### Crystals that contain manganese: formation energy and net spin moment per atom

The table below lists 10 crystals that contain manganese with their formation energy and net spin moment per atom, all calculated with PBE+U in VASP.

| crystal | structure | formation energy (eV/atom) | net moment per atom (μB) |
|---|---|---|---|
| Mn3ZnFe8O16 | R3m | −1.820 | 0.89 |
| Mn3Pb2O9 | Cc | −1.516 | 0.50 |
| MnCdAgF6 | C2/c | −2.310 | 0.44 |
| RbMnZn3F9 | P-6c2 | −2.718 | 0.36 |
| Rb2V4MnO13 | I4mm | −2.232 | 0.15 |
| Mn2FeAs2O8 | P2_1/c | −1.863 | 0.00 |
| CsNaMnO2 | Cccm | −1.645 | 0.00 |
| MnPbCO4 | Pnma | −1.857 | 0.00 |
| CaMn2F8 | I422 | −3.134 | 0.00 |
| Ca2Mn2Bi6O13 | Pm | −1.963 | 0.00 |

In this table there is no clear relation between the formation energy and the net spin moment per atom.